# Comparison of formation energy, mean nearest-neighbour distance and minimum direct gap across crystals that contain chlorine

The table lists the formation energy, mean nearest-neighbour distance and minimum direct gap of 19 crystals that contain chlorine, calculated with LAK in VASP 6.6.1. The column of mean atomic mass derives from composition alone.

| crystal | formation energy (eV/atom) | mean nearest-neighbour distance (Å) | mean atomic mass (u) | minimum direct gap (eV) |
|---|---|---|---|---|
| Li2HClO (Pnma) | -1.872 | 1.633 | 13.27 | 5.6 |
| KHCl2 (I4/mcm) | -1.494 | 1.968 | 27.75 | 6.3 |
| LiCl (rock salt) | -2.147 | 2.538 | 21.20 | 7.8 |
| Ca2NCl (P-3m1) | -1.719 | 2.583 | 32.40 | 2.7 |
| NaLiCl2 (R-3m) | -2.144 | 2.643 | 25.21 | 6.7 |
| K5PS4Cl2 (Amm2) | -1.542 | 2.653 | 35.47 | 3.3 |
| NaCl (rock salt) | -2.177 | 2.801 | 29.22 | 6.2 |
| NaAgCl2 (R-3m) | -1.514 | 2.802 | 50.44 | 3.5 |
| RbK2ScCl6 (Fm-3m) | -2.326 | 2.821 | 42.13 | 4.8 |
| KCdCl3 (cubic perovskite) | -1.804 | 2.832 | 51.57 | 3.6 |
| KHgCl3 (cubic perovskite) | -1.311 | 2.885 | 69.21 | 1.6 |
| KCaCl3 (cubic perovskite) | -2.574 | 2.895 | 37.11 | 5.7 |
| Cs2Cd2Br3Cl3 (R-3m) | -1.781 | 2.939 | 83.67 | 2.0 |
| RbK2SbCl6 (Fm-3m) | -1.702 | 2.964 | 49.81 | 3.8 |
| RbK2BiCl6 (Fm-3m) | -1.768 | 3.015 | 58.53 | 4.6 |
| CsPbCl3 (cubic perovskite) | -1.882 | 3.083 | 89.29 | 2.8 |
| KPbCl3 (cubic perovskite) | -1.728 | 3.084 | 70.53 | 2.9 |
| Cs2NaCl3 (P-3m1) | -2.204 | 3.183 | 65.86 | 5.2 |
| RbCl (rock salt) | -2.302 | 3.281 | 60.46 | 5.5 |

A higher mean atomic mass generally goes with a larger mean nearest-neighbour distance. An exception is Cs2Cd2Br3Cl3. With a higher mean atomic mass than RbCl (83.67 u and 60.46 u), it has the smaller mean nearest-neighbour distance (2.939 Å and 3.281 Å). No crystal in the table exceeds the mean nearest-neighbour distance of RbCl, which is 3.281 Å. None falls below that of Li2HClO, which is 1.633 Å.